Here are 8 crystals of space group Pmmm with their effective electron mass, effective hole mass and minimum direct gap. The values come from PBEsol calculations run in CP2K 2026.2. The geometries used here were relaxed with r2SCAN first. The mean atomic mass column isn't a calculated result. It follows directly from the formula.

```
crystal     electron mass (mₑ)  hole mass (mₑ)  mean atomic mass (u)  minimum direct gap (eV)
Hf3GeO8                    0.3             1.9                    61                     1.52
BaSrHfTiO6                 0.6             1.1                    55                     2.41
BaSrTiSnO6                 0.4             1.1                    49                     2.87
GeSn3O8                    0.2             1.6                    46                     0.63
BaSrZrTiO6                 0.6             1.2                    46                     2.33
Zr3GeO8                    0.3             2.1                    40                     1.23
Zr3SiO8                    0.9             1.1                    36                     1.35
Si3GeO8                    0.4             1.3                    24                     3.83
```

The effective electron mass runs from 0.2 mₑ for GeSn3O8 up to 0.9 mₑ for Zr3SiO8. As a rule, though with exceptions, the effective hole mass is smaller where the effective electron mass is larger. This does not hold for BaSrZrTiO6 and BaSrTiSnO6, though: the effective electron mass of BaSrZrTiO6 is larger (0.6 mₑ compared with 0.4 mₑ), yet its effective hole mass is larger than that of BaSrTiSnO6 (1.2 mₑ compared with 1.1 mₑ).